Calculated mean nearest-neighbour distance and density of crystals of space group R-3

This table covers 12 crystals of space group R-3. For each one it gives the mean nearest-neighbour distance and density. We calculated these with SevenNet-l3i5, using SevenNet 0.13.0.

```
crystal    mean nearest-neighbour distance (Å)  density (g/cm³)
MgTiO3                                    1.91             3.78
Li8HfO6                                   1.96             4.02
LiNbO3                                    1.97             4.20
InCuC2O6                                  1.48             4.62
CaLa2TiO6                                 2.10             5.50
La2TiSnO6                                 2.11             6.13
LiTaO3                                    1.98             6.74
Nd2AlGaO6                                 2.02             7.03
CaSnBi2O6                                 2.18             7.17
Ni3PtAs8                                  2.41             8.01
HfCdO3                                    2.10             8.28
LuInO3                                    2.17             8.34
```

Crystals with a larger mean nearest-neighbour distance mostly have a higher density as well. This is a trend, not a strict rule. Li8HfO6 and InCuC2O6 go against this trend. The mean nearest-neighbour distance of Li8HfO6 is larger (1.96 Å against 1.48 Å). But its density is lower (4.02 g/cm³ against 4.62 g/cm³). For mean nearest-neighbour distance, Li8HfO6 and LiTaO3 are almost equal (1.96 Å and 1.98 Å). For density, they are clearly apart (4.02 g/cm³ and 6.74 g/cm³). The largest mean nearest-neighbour distance belongs to Ni3PtAs8, with 2.41 Å. The smallest mean nearest-neighbour distance belongs to InCuC2O6, with 1.48 Å.